The following table presents the minimum direct gap and ionisation energy of 9 sheets that contain sulfur, as calculated with PBE+rVV10L using VASP 6.6.1. Prior to these calculations, the structures were relaxed with PBE+D3(BJ).

```
crystal                    form  minimum direct gap (eV)  ionisation energy (eV)
PtSeS                  2 layers                     0.93                   5.157
HfSeS                  2 layers                     1.56                   5.720
Al2SeS             single layer                     2.68                   6.035
WS3                single layer                     1.14                   5.821
ZrHfS4             single layer                     1.11                   6.374
ZrS2      turned 180°, S over S                     1.62                   6.385
ZrHf2S6                2 layers                     1.16                   6.355
GaS                    2 layers                     2.14                   5.999
Sn3Se4S2               2 layers                     0.75                   6.018
```

Among the crystals in the table, ZrS2 has the highest ionisation energy, at 6.385 eV, and PtSeS has the lowest ionisation energy, at 5.157 eV. The ionisation energy does not follow the minimum direct gap in any recognizable way across the crystals listed. On average, the ionisation energy is 6.371 eV for the 3 crystals that contain zirconium and 5.792 eV for the others.